## Point defects in crystals that contain oxygen and their computed maximum gap near the Fermi level, change in volume per atom, maximum atomic spin moment and distance to the site's neighbours

The table below covers 12 point defects in crystals that contain oxygen. For each one it gives the maximum gap near the Fermi level, change in volume per atom, maximum atomic spin moment and distance to the site's neighbours as I computed them with PBE in VASP.

| crystal | crystal structure | defect | max. gap near the Fermi level (eV) | change in volume (%) | max. spin moment of an atom (μB) | mean distance to neighbours (Å) |
|---|---|---|---|---|---|---|
| Al2O3 | R-3 | Cd-doped, cell of 40 atoms | 4.705 | 5.53 | 0.10 | 2.18 |
| LaNbO4 | I4_1/a | Ba-doped, cell of 24 atoms | 4.124 | 3.76 | 0.08 | 2.69 |
| La4Y2O9 | P3m1 | Hf-doped, cell of 45 atoms | 2.919 | 0.30 | 0.10 | 2.04 |
| Li2ZrO3 | C2/c | Pb-doped, cell of 36 atoms | 2.779 | 8.87 | 0.32 | 2.57 |
| MgTiB2O6 | R-3 | Al-doped, cell of 40 atoms | 2.737 | -1.06 | 0.07 | 1.95 |
| NaMgBO3 | C2/c | 25% Ge | 2.567 | 8.49 | 0.25 | 1.77 |
| La5YO9 | R3 | P-doped, cell of 30 atoms | 2.459 | 4.59 | 0.29 | 2.74 |
| AlGaO3 | C2/m | 16.7% N | 1.964 | 2.54 | 0.47 | 2.01 |
| TiSi2O6 | C222 | Sb-doped, cell of 36 atoms | 1.854 | 1.34 | 0.22 | 2.00 |
| AlFeBi2O6 | R3 | Sn-doped, cell of 30 atoms | 0.933 | -0.85 | 3.91 | 2.16 |
| Au2O3 | Fdd2 | 5.56% N | 0.838 | 0.49 | 0.58 | 1.96 |
| MgZn3O4 | Pm-3m | Cu-doped, cell of 32 atoms | 0.327 | 0.10 | 0.56 | 2.16 |

I get the largest maximum atomic spin moment for Sn-doped AlFeBi2O6, 3.91 μB, and the smallest maximum atomic spin moment for Al-doped MgTiB2O6, 0.07 μB. I see a tendency for a larger maximum atomic spin moment to come with a smaller maximum gap near the Fermi level, with a few entries that don't follow it. One case that doesn't fit is Pb-doped Li2ZrO3 compared with Sb-doped TiSi2O6. The maximum atomic spin moment of Pb-doped Li2ZrO3 is 0.32 μB and that of Sb-doped TiSi2O6 is 0.22 μB, but the maximum gap near the Fermi level of Pb-doped Li2ZrO3 (2.779 eV) is larger than the 1.854 eV of Sb-doped TiSi2O6. Likewise, Cd-doped Al2O3 has a larger maximum atomic spin moment than Al-doped MgTiB2O6 (0.10 μB compared with 0.07 μB), and still its maximum gap near the Fermi level is larger, at 4.705 eV compared with 2.737 eV. The 3 crystals that contain aluminium have a mean maximum atomic spin moment of 1.49 μB, the others one of 0.27 μB.